The table lists 12 crystals of space group P6_3/mmc with their volume per atom and minimum optical phonon frequency. All values come from r2SCAN calculations run in VASP.

```
crystal,volume per atom (Å³),min. optical phonon at Γ (cm⁻¹)
MoN2,9.5,160
Nb2GeC,14.3,105
Nb2SnC,15.9,76
YN,17.2,167
ThRh2,19.0,61
TaSi,20.7,72
SrAl2P2,22.8,57
ThHg2,26.0,58
RbVCl3,26.4,24
TiSn,27.0,60
SrGaSn,28.4,36
SrInSn,31.6,33
```

SrInSn has the largest volume per atom here, 31.6 Å³. MoN2 has the smallest, 9.5 Å³. Now compare the volume per atom with the minimum optical phonon frequency. Crystals whose volume per atom is larger mostly have a lower minimum optical phonon frequency. This is a tendency, not a strict rule.

YN and Nb2GeC break the pattern. The volume per atom of YN is larger: 17.2 Å³ against 14.3 Å³. But its minimum optical phonon frequency is higher: 167 cm⁻¹ against 105 cm⁻¹. Look at the 3 crystals that contain strontium. On average their volume per atom is 27.6 Å³. For the rest it is 19.6 Å³.